The table below lists the defect formation energy, outward shift of the neighbours and maximum shift of a host atom of 17 tellurium vacancies in crystals that contain tellurium, calculated with MACE-MPA-0 in MACE.

| crystal | crystal structure | defect | defect formation energy (eV) | mean outward shift of neighbours (Å) | max. shift of a host atom (Å) |
|---|---|---|---|---|---|
| Zn2TeSe | P3m1 | Te vacancy (site 2 of 3), cell of 35 atoms | 2.9 | -0.04 | 0.86 |
| InTe | – | Te vacancy, sheet, cell of 35 atoms | 2.0 | -0.39 | 0.46 |
| RuTe2 | Pa-3 | Te vacancy, cell of 23 atoms | 3.8 | 0.05 | 0.16 |
| RbFeTe2 | C2/c | Te vacancy, cell of 31 atoms | 1.3 | 0.56 | 0.59 |
| TiRuTe | half-Heusler | Te vacancy, cell of 23 atoms | 4.2 | 0.05 | 0.09 |
| Nb3Te4 | P6_3/m | Te vacancy (6-fold site), cell of 27 atoms | 2.1 | 0.02 | 0.04 |
| MgTe | Cmc2_1 | Te vacancy, +1.5% biaxial strain in the (10-10) plane, cell of 31 atoms | 2.0 | -0.60 | 0.69 |
| Hf4Te4SeS3 | – | Te vacancy (site 2 of 2), sheet, cell of 35 atoms | 1.6 | 0.29 | 0.30 |
| B2TeS2 | – | Te vacancy, sheet, cell of 34 atoms | 0.5 | -0.34 | 0.34 |
| GeSb2Te4 | R-3m | Te vacancy (next to 3 Ge and 3 Te), cell of 27 atoms | 0.2 | 0.05 | 0.14 |
| Pt3Te5Se | R3 | Te vacancy (site 2 of 3), cell of 35 atoms | 1.6 | 0.08 | 0.13 |
| ScTe | P6_3/mmc | Te vacancy (site 2 of 2), cell of 31 atoms | 2.9 | -0.42 | 0.42 |
| ZrTe5 | – | Te vacancy (next to 1 Te and 2 Zr), sheet, cell of 35 atoms | 0.2 | -0.40 | 1.37 |
| SnTe2 | Fd-3m | Te vacancy, cell of 23 atoms | 0.0 | 0.28 | 0.33 |
| Hg3Te2S | P3m1 | Te vacancy (site 1 of 2), cell of 23 atoms | 1.4 | 0.57 | 0.69 |
| LiInTe2 | I-42d | Te vacancy, cell of 31 atoms | 2.0 | -0.14 | 0.76 |
| Li2ZrTeO6 | R3 | Te vacancy, cell of 39 atoms | 13.4 | 0.29 | 0.56 |

The maximum shift of a host atom did not follow the outward shift of the neighbours in any clear way here. The largest maximum shift of a host atom in the table was found for the Te vacancy in ZrTe5, at 1.37 Å. The smallest maximum shift of a host atom was that of the Te vacancy in Nb3Te4, at 0.04 Å.

The defects were neutral, and their energies are for atoms exchanged with the pure elements.